Density and mean nearest-neighbour distance of crystals of two elements

We calculated the density and mean nearest-neighbour distance of 17 crystals of two elements with PET-OMat-S. The calculations used UPET 0.3.1. The table gives the results. Mean atomic masses are taken from the formula alone.

| crystal | structure | density (g/cm³) | mean nearest-neighbour distance (Å) | mean atomic mass (u) |
|---|---|---|---|---|
| SrN6 | Fddd | 2.606 | 1.40 | 25 |
| Cu3O4 | Fd-3m | 5.880 | 1.96 | 36 |
| NbO2 | P4_2/mnm | 5.630 | 2.04 | 42 |
| Si2Ge | C2/m | 3.334 | 2.38 | 43 |
| LiZn3 | P6_3/mmc | 5.866 | 2.70 | 51 |
| ReO3 | P6_322 | 8.257 | 1.91 | 59 |
| AlMo | P4/mmm | 6.662 | 2.71 | 61 |
| Fe7Pd | Im-3m | 8.400 | 2.52 | 62 |
| VGa3 | Pm-3n | 6.689 | 2.60 | 65 |
| Li2Pt | P6_3/mmc | 8.418 | 2.51 | 70 |
| TaAl2 | Cmmm | 8.011 | 2.74 | 78 |
| CuRh | R-3m | 10.496 | 2.64 | 83 |
| Ti3Bi | P6_3/mmc | 7.743 | 2.88 | 88 |
| NbIr | Pmma | 14.496 | 2.78 | 143 |
| InAu | CsCl type | 12.007 | 3.04 | 156 |
| Ba2Bi | I4/mmm | 5.764 | 3.65 | 161 |
| Au5Sn | F-43m | 15.081 | 2.94 | 184 |

A trend links the two properties. When the mean atomic mass is higher, the mean nearest-neighbour distance is usually larger as well. Compare Li2Pt with LiZn3. The mean atomic mass of Li2Pt is higher, at 70 u against 51 u. But its mean nearest-neighbour distance is smaller, at 2.51 Å against 2.70 Å.